For 15 crystals that contain tellurium, the Debye temperature, longitudinal speed of sound and maximum zone-centre phonon frequency without LO shift were calculated at the PET-OMat-S level using UPET. The results are collected in the following table.

```
crystal             elastic Debye temperature (K)  longitudinal speed of sound (km/s)  max. phonon at Γ, no LO shift (cm⁻¹)
Mg2Zn2Te3S (Pmm2)                           220.2                               3.903                                 325.7
CsFeTe2 (C2/c)                               89.0                               1.772                                 239.0
CdHgTeS (P2)                                150.2                               2.566                                 274.2
CoCu2GeTe4 (I-42m)                          169.9                               3.050                                 215.8
Zn2TeS (R3m)                                247.5                               4.089                                 275.7
MnNiTeSe (P3m1)                             202.9                               3.797                                 178.3
Zn2CdHgTe4 (Cm)                             170.2                               3.134                                 163.0
Zn2SnTe2Se (P-3m1)                          200.3                               3.463                                 146.9
TiCdCu2Te4 (I-42m)                          160.1                               3.362                                 274.5
Zn4TeSe2S (P3m1)                            259.9                               4.192                                 295.1
MnCd4Te4Se (R3m)                            163.6                               3.213                                 190.1
Zn5TeS4 (I-4m2)                             304.9                               4.772                                 307.0
ZnCo2Te4 (spinel)                           232.0                               3.774                                 247.9
FeNi2TeO6 (R3)                              519.6                               6.435                                 636.3
Tl2Te5 (I4/m)                               124.5                               2.181                                 143.2
```

As a rule, though not without exception, a crystal with a higher longitudinal speed of sound also has a higher maximum zone-centre phonon frequency without LO shift. An exception: MnNiTeSe has a higher longitudinal speed of sound than CdHgTeS (3.797 km/s and 2.566 km/s), but the maximum zone-centre phonon frequency without LO shift of MnNiTeSe, 178.3 cm⁻¹, is lower than that of CdHgTeS, 274.2 cm⁻¹. The highest maximum zone-centre phonon frequency without LO shift in the table belongs to FeNi2TeO6, with 636.3 cm⁻¹. The lowest belongs to Tl2Te5, with 143.2 cm⁻¹.